### Comparison of volume per atom, density of states near the Fermi level and minimum optical phonon frequency across crystals of three elements

This table collects the volume per atom, density of states near the Fermi level and minimum optical phonon frequency of 9 crystals of three elements. The values come from PBEsol calculations carried out in CP2K 2026.2.

```
crystal	structure	volume per atom (Å³)	DOS within 0.2 eV of the Fermi level (states/eV per atom)	min. optical phonon at Γ (cm⁻¹)
ZnAuAs	half-Heusler	19.199	0.3	74.9
AlAuTe2	P-3m1	24.361	0.4	77.5
SrAlGe	P-6m2	25.631	0.4	35.6
NbGaN2	P3m1	12.558	0.4	111.4
TiNi2Ge	Pmmn	12.402	0.5	96.3
YAg3C	Pm-3m	17.023	0.8	-46.0
RbSbP2	Fd-3m	47.918	0.9	-142.3
NbNi2Ge	Pmmn	13.262	0.9	78.8
TaCo2Ru	P4/mmm	12.482	1.0	143.2
```

At the two ends of the range in minimum optical phonon frequency stand TaCo2Ru, with 143.2 cm⁻¹, and RbSbP2, with -142.3 cm⁻¹. Where the minimum optical phonon frequency is higher, the volume per atom is mostly smaller. AlAuTe2 and YAg3C depart from this. AlAuTe2 has the higher minimum optical phonon frequency (77.5 cm⁻¹ against -46.0 cm⁻¹), yet its volume per atom is larger (24.361 Å³ against 17.023 Å³). Some frequencies in the table are negative. These represent imaginary frequencies, and they indicate that the structure cannot remain stable in this form.